How crystals that contain bismuth compare in density and shear modulus

Calculations with SevenNet-l3i5+D3(BJ) in SevenNet 0.13.0 supply the density and shear modulus of 12 crystals that contain bismuth, which the following table sets side by side. We take the mean atomic mass straight from each formula rather than from the calculations.

```
crystal,mean atomic mass (u),density (g/cm³),shear modulus (GPa)
Ca8Bi3AsO2 (Amm2),75.32,4.97,16.0
NaTi2BiO6 (P4mm),42.37,5.68,35.2
Bi2O3 (Fd-3m),93.19,8.88,20.1
BiSbSe3 (R3m),113.53,6.98,17.7
InBiTeSe2 (R3m),121.87,7.29,13.4
Bi2Te2S (R-3m),141.04,7.72,17.3
LaScFeBiO6 (R3),54.47,7.02,60.1
BiSbBr2O2 (Imma),87.09,7.09,21.2
TaBi2AsO8 (P2/c),66.82,7.35,34.9
Li2YBiS4 (C2/m),55.00,4.56,27.0
GeSnBi4Te8 (Cm),146.29,7.51,16.4
TaBi2SbO8 (P2/c),70.72,7.44,34.8
```

Sort the crystals by shear modulus, and their mean atomic masses mostly run the other way. Compare BiSbSe3 with Ca8Bi3AsO2. The shear modulus is higher for BiSbSe3, 17.7 GPa against 16.0 GPa, and still the mean atomic mass of BiSbSe3 is higher: 113.53 u against 75.32 u. The highest shear modulus belongs to LaScFeBiO6 (60.1 GPa) and the lowest to InBiTeSe2 (13.4 GPa). The mean shear modulus reaches 15.7 GPa in the 3 crystals that contain tellurium and 29.7 GPa in the remaining crystals. Some of these crystals exist only on paper, and calculations of this kind do not reveal which of them can be made.